I calculated the band gap and formation energy of 11 crystals of space group R3m that contain oxygen with PBEsol in VASP 6.6.1, and the table below lists the results. I did not calculate the mean atomic mass. It comes from the chemical formula alone.

| crystal | mean atomic mass (u) | band gap (eV) | formation energy (eV/atom) |
|---|---|---|---|
| NaNbO3 | 32.8 | 2.24 | −2.5929 |
| Zn6CuO7 | 40.6 | 0.00 | −1.3237 |
| NiPO3 | 27.5 | 0.00 | −1.0695 |
| LuYO2F2 | 55.6 | 5.12 | −4.0021 |
| BaCO3 | 39.5 | 4.45 | −2.3286 |
| LiNi3AgSnO8 | 38.4 | 0.00 | −1.0710 |
| Ba3TiMoO8 | 52.6 | 2.83 | −2.8826 |
| Al2Cd3O6 | 44.3 | 0.00 | −1.7924 |
| MgZn4O5 | 36.6 | 0.90 | −1.7241 |
| Zn3In2O6 | 47.4 | 0.55 | −1.4978 |
| TiSi3O8 | 21.7 | 4.26 | −2.8966 |

There is a tendency for the formation energy to be lower in crystals whose band gap is larger, but it does not hold for every pair. An exception I find is BaCO3, whose band gap (4.45 eV) is larger than that of Ba3TiMoO8 (2.83 eV) while its formation energy (−2.3286 eV/atom) is higher than that of Ba3TiMoO8 (−2.8826 eV/atom). The 3 crystals that contain zinc have a mean band gap of 0.48 eV, the others one of 2.36 eV.